# Density, band gap and lattice parameter a of crystals with the half-Heusler structure that contain selenium

The density, band gap and lattice parameter a shown here for 7 crystals with the half-Heusler structure that contain selenium were obtained by calculation, with PBEsol as the method and Quantum ESPRESSO 7.5 as the program. The mean atomic mass comes straight from the formula and is not an outcome of the calculations.

| crystal | mean atomic mass (u) | density (g/cm³) | band gap (eV) | a (Å) |
|---|---|---|---|---|
| RbNaSe | 62.5 | 3.0 | 1.80 | 7.4772 |
| ScRhSe | 75.6 | 7.0 | 0.00 | 6.0041 |
| CsKSe | 83.7 | 3.3 | 1.85 | 7.9917 |
| CsNaSe | 78.3 | 3.4 | 1.55 | 7.7459 |
| HfFeSe | 104.4 | 11.0 | 0.00 | 5.7371 |
| KNaSe | 47.0 | 2.5 | 2.04 | 7.2421 |
| MnCoSe | 64.3 | 7.6 | 0.00 | 5.5267 |

The largest lattice parameter a in the table belongs to CsKSe, at 7.9917 Å, and the smallest to MnCoSe, at 5.5267 Å. If we compare the band gap with the lattice parameter a, we find that the two rise together for the most part. One exception is KNaSe compared with CsNaSe. Although the band gap of KNaSe is larger, at 2.04 eV against 1.55 eV, its lattice parameter a of 7.2421 Å is smaller than the 7.7459 Å of CsNaSe. Consider the series KNaSe 7.2421 Å, RbNaSe 7.4772 Å, CsNaSe 7.7459 Å. Only one element changes, moving down its group, and each step brings a larger value of the lattice parameter a. If we separate out the 3 crystals that contain sodium, their mean lattice parameter a is 7.4884 Å, against 6.3149 Å for the rest.